# Table of density of states near the Fermi level, maximum atomic spin moment and degree of spin polarisation near the Fermi level: crystals of four elements

We calculated the density of states near the Fermi level, maximum atomic spin moment and degree of spin polarisation near the Fermi level of 18 crystals of four elements with AM05, using VASP. The results are collected in the table. Structural relaxation was done beforehand, with PBEsol. Unlike the other columns, the mean atomic mass is taken from the formula, not from the calculations.

| crystal | structure | DOS within 0.2 eV of the Fermi level (states/eV per atom) | max. spin moment of an atom (μB) | degree of spin polarisation (%) | mean atomic mass (u) |
|---|---|---|---|---|---|
| BaTiCuH6 | F-43m | 0.9 | 0.84 | 86.84 | 28 |
| Mg2MnZnO4 | P4mm | 0.1 | 4.25 | 25.31 | 29 |
| CaY2CrO6 | R-3 | 0.6 | 1.91 | 100.00 | 37 |
| Sr2TiRuO6 | I4/m | 0.3 | 1.26 | 26.89 | 42 |
| HfTi3CrN5 | I4mm | 0.4 | 2.33 | 11.72 | 44 |
| La2ZrCoO6 | P4/mmm | 0.2 | 0.42 | 20.84 | 52 |
| Fe2SnPbO6 | Fm-3m | 0.4 | 2.71 | 1.67 | 53 |
| Ba2VSiS6 | P-3m1 | 0.4 | 1.00 | 95.41 | 55 |
| Cd2Co3Ni3N2 | Pmmm | 0.9 | 0.92 | 31.64 | 61 |
| Mn4TeSeS2 | P-6m2 | 0.8 | 3.57 | 4.81 | 61 |
| Ba2SrRuS6 | R-3 | 1.0 | 1.13 | 13.74 | 66 |
| Mn3FeNiPd3 | Imm2 | 0.8 | 3.66 | 61.77 | 75 |
| Fe2Co3Ni2Pt | Pmmm | 0.8 | 2.79 | 55.12 | 75 |
| CoCuAgSn | R3m | 0.9 | 1.38 | 60.50 | 87 |
| Ba2NiMoSe6 | Fm-3m | 0.9 | 0.52 | 15.84 | 90 |
| Ba2CuMoSe6 | I4/m | 0.5 | 1.08 | 81.01 | 91 |
| MnFeNiPt | Cmmm | 1.3 | 3.00 | 1.20 | 91 |
| MnFePdPt | Cmmm | 1.0 | 3.49 | 44.23 | 103 |

The degree of spin polarisation near the Fermi level does not follow the maximum atomic spin moment in any clear way here.